# The density and volume per atom of crystals that contain niobium from calculation

Using Quantum ESPRESSO, I obtained the density and volume per atom of 11 crystals that contain niobium at the PBE level. These calculated values are listed in the table. I obtained the mean atomic mass from the chemical formula alone, not from the calculations.

| crystal | structure | density (g/cm³) | mean atomic mass (u) | volume per atom (Å³) |
|---|---|---|---|---|
| NbAu7 | Im-3m | 17.0 | 184.0 | 18.0 |
| Ta5NbN6 | Imm2 | 13.0 | 90.1 | 11.5 |
| ZrHfNb2N4 | Pmmm | 9.4 | 63.9 | 11.3 |
| NbWO4 | Cmmm | 8.1 | 56.8 | 11.6 |
| Nb2CN | R-3m | 7.9 | 53.0 | 11.1 |
| TiNb5N6 | Cmmm | 7.8 | 49.7 | 10.6 |
| Nb2VCN2 | I4/mmm | 7.3 | 46.1 | 10.5 |
| Nb8Al2C3N3 | P-3m1 | 7.1 | 54.7 | 12.8 |
| TiNbCr2N2 | P4mm | 7.0 | 45.5 | 10.8 |
| Zr3NbC4 | R-3m | 6.9 | 51.8 | 12.5 |
| Ba2NbAsO6 | P4/mmm | 6.2 | 53.8 | 14.5 |

The mean atomic mass and the volume per atom broadly go together in this table. A higher mean atomic mass usually comes with a larger volume per atom. I find a departure from this tendency in Ta5NbN6 and Ba2NbAsO6. The mean atomic mass is 90.1 u for Ta5NbN6 and 53.8 u for Ba2NbAsO6, so it is higher for Ta5NbN6, yet the volume per atom of Ta5NbN6, 11.5 Å³, is smaller than the 14.5 Å³ of Ba2NbAsO6. At 18.0 Å³, the volume per atom of NbAu7 is the largest in the table. The smallest volume per atom, 10.5 Å³, belongs to Nb2VCN2.